For 6 point defects in crystals that contain antimony, we calculated the gap between filled and empty levels and defect formation energy with PBE, using GPAW. The results are given below.

<table>
<tr><th>crystal</th><th>crystal structure</th><th>defect</th><th>gap between filled and empty levels (eV)</th><th>defect formation energy (eV)</th></tr>
<tr><td>RuSb2</td><td>Pnnm</td><td>Sb vacancy, cell of 23 atoms</td><td>0.00</td><td>2.997</td></tr>
<tr><td>Al3In2Sb5</td><td>R3m</td><td>Al-on-Sb antisite (site 5 of 5), cell of 30 atoms</td><td>0.00</td><td>2.027</td></tr>
<tr><td>Al4Sb2AsP</td><td>R3m</td><td>As-on-P antisite, cell of 32 atoms</td><td>0.45</td><td>0.095</td></tr>
<tr><td>Al3Ga2Sb5</td><td>Cm</td><td>Al-on-Ga antisite (site 2 of 2), cell of 30 atoms</td><td>0.70</td><td>-0.023</td></tr>
<tr><td>AlInSbP</td><td>Pmm2</td><td>Al-on-In antisite, cell of 32 atoms</td><td>0.20</td><td>-0.359</td></tr>
<tr><td>Al2SbAs</td><td>R3m</td><td>As-on-Sb antisite, cell of 28 atoms</td><td>0.50</td><td>-0.685</td></tr>
</table>

Crystals with a larger gap between filled and empty levels tend to have a lower defect formation energy. The trend does not hold for the As-on-P antisite in Al4Sb2AsP and the Al-on-In antisite in AlInSbP. Although the gap between filled and empty levels of the As-on-P antisite in Al4Sb2AsP is larger (0.45 eV compared with 0.20 eV), its defect formation energy is higher, at 0.095 eV against -0.359 eV. All defects are treated as neutral, with energies given for atoms exchanged with the pure elements.